Calculations with r2SCAN in the unnamed code gave the surface energy, mean nearest-neighbour distance, electron affinity and ionisation energy listed here for 9 films that contain oxygen.

| crystal | crystal structure | film | surface energy (J/m²) | mean nearest-neighbour distance (Å) | electron affinity (eV) | ionisation energy (eV) |
|---|---|---|---|---|---|---|
| Nb2Cu3O8(010) | P-1 | 4.8 Å | 1.389 | 1.86 | 7.090 | 8.191 |
| HfTiO4(010) | P2/c | 11.2 Å | 1.069 | 1.88 | 4.417 | 8.063 |
| MoPbO4(001) | I4_1/a | 12.0 Å | 0.323 | 1.89 | 4.352 | 7.303 |
| ZnMoO4(110) | P2/c | 3.6 Å | 0.652 | 1.79 | 4.247 | 7.868 |
| AlWO4(110) | C2/m | 4.8 Å | 1.484 | 1.83 | 3.839 | 5.138 |
| AlCuO2(10-10) | P6_3/mmc | 12.3 Å | 1.150 | 1.85 | 3.077 | 4.816 |
| ThSO(100) | P4/nmm | 3.9 Å | 0.689 | 2.47 | 3.056 | 6.793 |
| CaO2(010) | C2/c | 5.3 Å | 1.506 | 1.75 | 1.079 | 3.181 |
| Ba2ZrO4(100) | I4/mmm | 10.4 Å | 0.983 | 2.24 | 0.771 | 3.859 |

The highest ionisation energy in the table belongs to Nb2Cu3O8(010), at 8.191 eV, and the lowest to CaO2(010), at 3.181 eV. A larger electron affinity is, as a rule, accompanied by a higher ionisation energy. MoPbO4(001) departs from this pattern relative to ZnMoO4(110). Its electron affinity is larger, 4.352 eV against 4.247 eV, while its ionisation energy is lower, 7.303 eV against 7.868 eV.